So far I have finished 15 crystals of space group P-4m2. The table shows their formation energy, shear modulus and elastic constant C33, all calculated with PET-OMat-S in UPET 0.3.1.

\begin{tabular}{lrrr}
\hline
crystal & formation energy (eV/atom) & shear modulus (GPa) & C33 (GPa) \\
\hline
ScIn5N6 & -0.24 & 52.2 & 162.78 \\
RuW7 & 0.16 & 109.0 & 516.11 \\
MnAl2FeSn2 & -0.08 & 41.9 & 163.46 \\
Co4Ni3Cu & 0.03 & 86.6 & 246.24 \\
Mn3Co3Sn2 & 0.06 & 46.9 & 160.56 \\
Li2VSe2 & -0.84 & 11.1 & 38.56 \\
Ca2SnPb3Sb2 & -0.36 & 11.1 & 49.06 \\
SiGeSn2 & 0.09 & 31.0 & 76.23 \\
BeCuS2 & -0.58 & 30.1 & 138.60 \\
ScAlGa2N4 & -0.99 & 77.4 & 236.81 \\
Ti2Al3Co3 & -0.35 & 51.3 & 212.19 \\
Y2MnNiPb2 & -0.29 & 29.8 & 118.83 \\
Cu7Ag2Pd3 & -0.06 & 44.8 & 176.65 \\
FeNi3PtRu3 & 0.07 & 110.8 & 300.06 \\
MnCoPd3Pt3 & -0.16 & 66.2 & 227.67 \\
\hline
\end{tabular}

- I find the highest elastic constant C33 for RuW7, at 516.11 GPa, and the lowest elastic constant C33 for Li2VSe2, at 38.56 GPa.
- I see a general tendency for a higher elastic constant C33 to go with a higher shear modulus.
- I note an exception in MnAl2FeSn2 compared with Mn3Co3Sn2: its elastic constant C33 is higher (163.46 GPa versus 160.56 GPa), while its shear modulus is lower (41.9 GPa versus 46.9 GPa).
- Among the crystals that contain tin, 4 in all, the elastic constant C33 averages 112.33 GPa, against 215.86 GPa for the others.